Table of densities of states near the Fermi level for crystals of the CdI2 type

This table collects the densities of states near the Fermi level of 17 crystals of the CdI2 type. The values come from LDA calculations carried out in Quantum ESPRESSO. The geometries come from an earlier relaxation with PBE+D3(BJ). The mean atomic mass is not a computed result. It follows from the chemical formula.

```
crystal  DOS within 0.2 eV of the Fermi level (states/eV per atom)  mean atomic mass (u)
TiS2                                                          0.21                 37.33
PtSe2                                                         0.25                117.67
HfTe2                                                         0.30                144.56
TiSe2                                                         0.33                 68.60
ZrTe2                                                         0.34                115.47
PtTe2                                                         0.43                150.09
TaS2                                                          0.47                 81.69
PdTe2                                                         0.48                120.54
TiTe2                                                         0.48                101.02
TaSe2                                                         0.49                112.96
NiTe2                                                         0.54                104.63
NbSe2                                                         0.55                 83.62
NbTe2                                                         0.66                116.04
VS2                                                           0.68                 38.35
VSe2                                                          0.80                 69.63
VTe2                                                          0.89                102.05
FeSe2                                                         1.05                 71.26
```

Knowing the mean atomic mass of a crystal in this table says little about its density of states near the Fermi level. For the 3 entries that contain vanadium, the mean density of states near the Fermi level comes to 0.79 states/eV per atom. For the rest it is 0.47 states/eV per atom. Down the group, the density of states near the Fermi level falls at every step: NiTe2 0.54 states/eV per atom, PdTe2 0.48 states/eV per atom, PtTe2 0.43 states/eV per atom. The density of states near the Fermi level ranges from 0.21 states/eV per atom for TiS2 to 1.05 states/eV per atom for FeSe2.